Calculated minimum direct gaps of crystals of three elements

For 19 crystals of three elements, the minimum direct gaps were calculated with HSE06@PBE. The program used was GPAW. The table below shows the results. The structures used here are not relaxed with the same method. They were relaxed earlier with r2SCAN. Unlike the other columns, the mean atomic mass is fixed by the formula and needs no calculation.

```
crystal,mean atomic mass (u),minimum direct gap (eV)
ZnBe2F6 (C222),22,8.437
Si2GeO6 (C222),25,6.710
Li2CO3 (P6_3/mmc),12,5.867
MgGeO3 (R32),29,4.951
SnSiO4 (C222_1),35,4.934
MgZnO2 (R-3m),30,4.873
TaO2F (P4/mmm),58,4.388
KPbBr3 (Pnma),97,4.229
Mg2NCl (R-3m),25,3.742
SiSn3O8 (P2/m),43,3.302
MgZn7O8 (Cm),38,2.858
W3MoO12 (Cm),52,2.796
La2Se2S (P-3m1),94,2.761
Al3SbAs2 (Cm),59,1.703
ZnCdSe2 (R3m),84,1.516
Al4SbAs3 (Amm2),57,1.394
InTlTe2 (I4/mcm),144,1.099
Ca2PF (P-3m1),33,1.031
Pb2SeS (P4/nmm),131,0.697
```

In general, the mean atomic mass is lower where the minimum direct gap is larger, although there are exceptions. KPbBr3 and Ca2PF do not follow this tendency. KPbBr3 has the larger minimum direct gap (4.229 eV against 1.031 eV), but its mean atomic mass is higher (97 u against 33 u). If we take the 3 crystals that contain selenium, their average minimum direct gap is 1.658 eV. The remaining crystals average 3.895 eV. ZnBe2F6 has the largest minimum direct gap, 8.437 eV. Pb2SeS has the smallest, 0.697 eV.